Table: density of states near the Fermi level and substitution energy of tantalum-doped crystals

This table holds the calculated density of states near the Fermi level and substitution energy of 14 tantalum-doped crystals. The calculations were done in the unnamed code at the PBEsol level.

```
crystal   crystal structure                      defect  DOS within 0.4 eV of the Fermi level (states/eV per atom)  substitution energy (eV)
NbN                 WC type  Ta-doped, cell of 36 atoms                                                        0.2                    -0.022
ScCuSi                P-62m  Ta-doped, cell of 27 atoms                                                        0.3                     1.214
NiSi2              fluorite  Ta-doped, cell of 24 atoms                                                        0.4                     3.013
BaNb3O6                 R3m  Ta-doped, cell of 30 atoms                                                        0.4                    -0.048
HfTi4N5                R-3m  Ta-doped, cell of 40 atoms                                                        0.4                     1.288
W                     Pm-3n  Ta-doped, cell of 32 atoms                                                        0.4                     0.104
W3Mo2N5                  Cm  Ta-doped, cell of 30 atoms                                                        0.5                    -2.104
TiCr2           cubic Laves  Ta-doped, cell of 24 atoms                                                        0.6                    -0.185
PaN               rock salt  Ta-doped, cell of 54 atoms                                                        0.8                     1.363
ZrHf5                 P-6m2  Ta-doped, cell of 24 atoms                                                        1.0                     0.645
Ti6Ga2C              P4/mmm  Ta-doped, cell of 36 atoms                                                        1.0                     0.276
TiNb2Mo3             P4/mmm  Ta-doped, cell of 24 atoms                                                        1.0                    -0.100
Ti3Au                 Pm-3n  Ta-doped, cell of 32 atoms                                                        1.0                     0.286
Pa                      fcc  Ta-doped, cell of 27 atoms                                                        1.9                     0.955
```

Ta-doped NiSi2 has the highest substitution energy of all entries (3.013 eV), while Ta-doped W3Mo2N5 has the lowest (-2.104 eV). There is no clear connection between the density of states near the Fermi level and the substitution energy of these crystals. The defect energies are for neutral defects, with atoms exchanged with the pure elements.